# Crystals of two elements compared by bulk moduli

For 8 crystals of two elements, the bulk moduli shown below come from calculations with LDA, run in the unnamed plane-wave code. The column for mean atomic mass is the exception here: it is read off the formula, not computed.

| crystal | bulk modulus (GPa) | mean atomic mass (u) |
|---|---|---|
| CrCl2 (Pnnm) | 43 | 40.97 |
| GeS (Cmcm) | 48 | 52.34 |
| TePt (R-3m) | 71 | 161.34 |
| SrO (P6_3/mmc) | 83 | 51.81 |
| TiNb (Cmmm) | 155 | 70.39 |
| Au5Sn (R32) | 162 | 183.93 |
| Pt3Sn (Pm-3m) | 246 | 175.99 |
| MoPt3 (R-3m) | 302 | 170.30 |

MoPt3 tops the list for bulk modulus with 302 GPa, while CrCl2 comes last with 43 GPa. As a rule, mean atomic mass and bulk modulus rise together in this table.

The tendency has exceptions, among them Au5Sn and MoPt3. Although the mean atomic mass of Au5Sn is higher, at 183.93 u against 170.30 u, its bulk modulus is lower: 162 GPa against 302 GPa. For bulk modulus, the 3 crystals that contain platinum average 206 GPa, against 98 GPa for the others.